**Longitudinal speed of sound, Young's modulus and formation energy of crystals of three elements**

For each of 9 crystals of three elements, the workflow calculated the longitudinal speed of sound, Young's modulus and formation energy with PET-MAD-S 1.6, using UPET 0.3.1. The results are collected in the following table.

```
crystal	structure	longitudinal speed of sound (km/s)	Young's modulus (GPa)	formation energy (eV/atom)
Hf4BC3	Pm-3m	5.77	375.1	-0.94
Ta3NbC4	Pm-3m	5.84	350.3	-0.72
ScAl3C3	P6_3/mmc	10.01	310.6	-0.53
InB2P3	R3	6.51	141.8	-0.02
ScInN2	I-42d	6.22	130.4	-0.98
GaIn2Se3	Immm	3.49	58.4	-0.49
GaAgSe2	I-42d	3.69	46.6	-0.54
Sb2Te2Se	P2_1/m	2.49	32.1	-0.18
Mg4HgTe5	R3m	3.35	31.3	-0.91
```

Of the crystals in the table, Hf4BC3 has the highest Young's modulus, at 375.1 GPa, and Mg4HgTe5 the lowest Young's modulus, at 31.3 GPa. The two properties tend to move together: where the longitudinal speed of sound is higher, the Young's modulus is usually higher too. One exception is InB2P3 compared with Hf4BC3. Although the longitudinal speed of sound of InB2P3 is higher, at 6.51 km/s against 5.77 km/s, its Young's modulus of 141.8 GPa is lower than the 375.1 GPa of Hf4BC3.